# Calculated effective hole mass, elastic constant C11, effective electron mass and transverse speed of sound of crystals that contain arsenic

For 14 crystals that contain arsenic we compute the effective hole mass, elastic constant C11, effective electron mass and transverse speed of sound with LDA, using VASP, and collect the results in the table below.

| crystal | structure | hole mass (mₑ) | C11 (GPa) | electron mass (mₑ) | transverse speed of sound (km/s) |
|---|---|---|---|---|---|
| B6Sb5As | P3m1 | 0.2 | 247.2 | 0.31 | 3.886 |
| BAs | zinc blende | 0.2 | 287.2 | 0.29 | 4.984 |
| NaLi2As | Heusler | 0.3 | 71.3 | 0.29 | 3.196 |
| Al2SbAs | P3m1 | 0.2 | 111.1 | 0.20 | 2.836 |
| Ga2AsP | P3m1 | 0.2 | 155.4 | 0.17 | 3.195 |
| Al3Sb2As | I-4m2 | 0.2 | 111.1 | 0.14 | 2.790 |
| AlGaSbAs | P3m1 | 0.1 | 117.9 | 0.14 | 2.702 |
| AlGa4As3P2 | R3m | 0.2 | 154.2 | 0.08 | 3.219 |
| Al3Ga2As5 | R3m | 0.2 | 140.0 | 0.07 | 3.103 |
| Ga3As2P | P3m1 | 0.1 | 152.6 | 0.06 | 3.099 |
| Ga5SbAs2P2 | I-4m2 | 0.1 | 145.7 | 0.06 | 2.977 |
| Al3In3As5P | P3m1 | 0.1 | 120.5 | 0.05 | 2.697 |
| AlIn4As2P3 | R3m | 0.1 | 119.7 | 0.04 | 2.613 |
| Ga4Sb2AsP | I-4 | 0.1 | 106.5 | 0.04 | 2.747 |

For the transverse speed of sound, BAs marks the upper end of the table at 4.984 km/s, and AlIn4As2P3 marks the lower end at 2.613 km/s. As a rule, though not without exception, the crystals with the larger effective hole mass also show the higher transverse speed of sound. One exception concerns NaLi2As and BAs: NaLi2As has the larger effective hole mass, 0.3 mₑ compared with 0.2 mₑ, but its transverse speed of sound, 3.196 km/s, is lower than the 4.984 km/s of BAs. The mean transverse speed of sound is 2.851 km/s among the 7 crystals that contain aluminium and 3.441 km/s among the others.